### Table: density of states near the Fermi level and maximum atomic spin moment of point defects in crystals that contain nickel

Here you find 11 point defects in crystals that contain nickel, each with its density of states near the Fermi level and maximum atomic spin moment. These numbers come from PBEsol calculations run in VASP.

| crystal | crystal structure | defect | DOS within 0.4 eV of the Fermi level (states/eV per atom) | max. spin moment of an atom (μB) |
|---|---|---|---|---|
| Fe2Ni9Pt | P4/mmm | 5.56% Cu | 1.066 | 2.818 |
| FeNi | Fmmm | 25% Cu | 0.870 | 2.572 |
| Fe2CoNi2 | I4/mmm | Al-doped, cell of 25 atoms | 1.103 | 2.434 |
| NiS | NiAs type | 8.33% Cr | 0.724 | 2.434 |
| AlNi | P3m1 | 16.7% Fe | 0.649 | 2.269 |
| CoNiPt | I4mm | Pt-on-Ni antisite, cell of 27 atoms | 1.156 | 1.848 |
| CoNi9Pd2 | P4/mmm | Pd-on-Ni antisite (site 2 of 4), cell of 48 atoms | 1.432 | 1.785 |
| CoNiSi4 | R-3m | Co-on-Si antisite (10-fold site), cell of 24 atoms | 0.356 | 1.092 |
| Co3NiSi4 | P4/mmm | 8.33% Fe | 0.655 | 0.890 |
| CoNiSi | half-Heusler | Al-doped, cell of 24 atoms | 1.153 | 0.831 |
| HfCoNiSi2 | I-4m2 | Si-on-Co antisite, cell of 25 atoms | 0.559 | 0.161 |

Of all crystals here, the Si-on-Co antisite in HfCoNiSi2 comes out with the smallest maximum atomic spin moment, 0.161 μB. At the other end is Fe2Ni9Pt with 5.56% Cu, with 2.818 μB. For these crystals, the density of states near the Fermi level and the maximum atomic spin moment appear to be unrelated. A similar density of states near the Fermi level does not guarantee a similar maximum atomic spin moment. AlNi with 16.7% Fe and Co3NiSi4 with 8.33% Fe have 0.649 states/eV per atom and 0.655 states/eV per atom, but 2.269 μB and 0.890 μB. Among the entries, 4 crystals contain silicon. Their maximum atomic spin moment averages 0.744 μB, and that of the other crystals 2.309 μB.